### Maximum lasting d-shell moment and band gap of crystals of space group R-3

Using w2dynamics with PBEsol+DMFT, we computed the maximum lasting d-shell moment and band gap of 12 crystals of space group R-3, and the table reports the results. The calculations start from structures that had been relaxed with r2SCAN. The DMFT results are for the paramagnetic state at 600 K. Unlike the other columns, the mean atomic mass is fixed by the formula and was not calculated.

```
crystal    max. lasting moment of a d shell (μB)  mean atomic mass (u)  band gap (eV)
LiNbO3                                      0.00                    30           4.98
TiZnO3                                      0.04                    32           4.00
TiNiO3                                      1.84                    31           3.20
Mn3WO6                                      4.83                    44           2.77
Mn3TeO6                                     4.85                    39           2.77
MoBiF6                                      2.88                    52           2.70
Mn3MoO6                                     4.80                    36           2.23
La2MnGaO6                                   3.84                    50           0.52
Ti3NiS6                                     0.31                    39           0.00
NiAu5Sn6                                    0.05                   146           0.00
PdPt3Se8                                    0.07                   110           0.00
NiMoO3                                      1.73                    41           0.00
```

The mean atomic mass and the band gap broadly move in opposite directions: a higher mean atomic mass usually goes with a smaller band gap. An example that departs from the trend is MoBiF6. Its mean atomic mass of 52 u lies above the 39 u of Ti3NiS6, yet its band gap is larger: 2.70 eV against 0.00 eV. The 8 crystals that contain oxygen have a mean band gap of 2.56 eV, the others one of 0.68 eV.